### Distance to the site's neighbours, change in volume per atom and density of states near the Fermi level for a set of carbon-doped crystals that contain phosphorus

Calculated distance to the site's neighbours, change in volume per atom and density of states near the Fermi level are given for 8 carbon-doped crystals that contain phosphorus, using r2SCAN as implemented in the unnamed code.

```
crystal    crystal structure                     defect  mean distance to neighbours (Å)  change in volume (%)  DOS within 0.4 eV of the Fermi level (states/eV per atom)
TaNb3PN3                  Pm  C-doped, cell of 32 atoms                           2.3187                 0.331                                                       0.24
Ga5AsP2N2                R3m  C-doped, cell of 30 atoms                           2.0679                −0.270                                                       0.08
AlGa4P2N3                R3m  C-doped, cell of 30 atoms                           2.0032                −0.425                                                       0.06
AlGa2PN2                P3m1  C-doped, cell of 36 atoms                           1.9809                −0.584                                                       0.06
MgPt5P                P4/mmm  C-doped, cell of 28 atoms                           2.4395                −0.588                                                       0.45
Nb4As3P                   Cm  C-doped, cell of 48 atoms                           2.4071                −0.992                                                       0.30
HfP                 P6_3/mmc  C-doped, cell of 32 atoms                           2.3579                −1.768                                                       0.26
TaWMoP3                 P3m1  C-doped, cell of 24 atoms                           2.3616                −2.178                                                       0.37
```

The data show a tendency for distance to the site's neighbours to be larger where density of states near the Fermi level is higher. This does not hold for C-doped TaWMoP3 and C-doped Nb4As3P: C-doped TaWMoP3 has the higher density of states near the Fermi level (0.37 states/eV per atom against 0.30 states/eV per atom), but its distance to the site's neighbours is smaller (2.3616 Å against 2.4071 Å).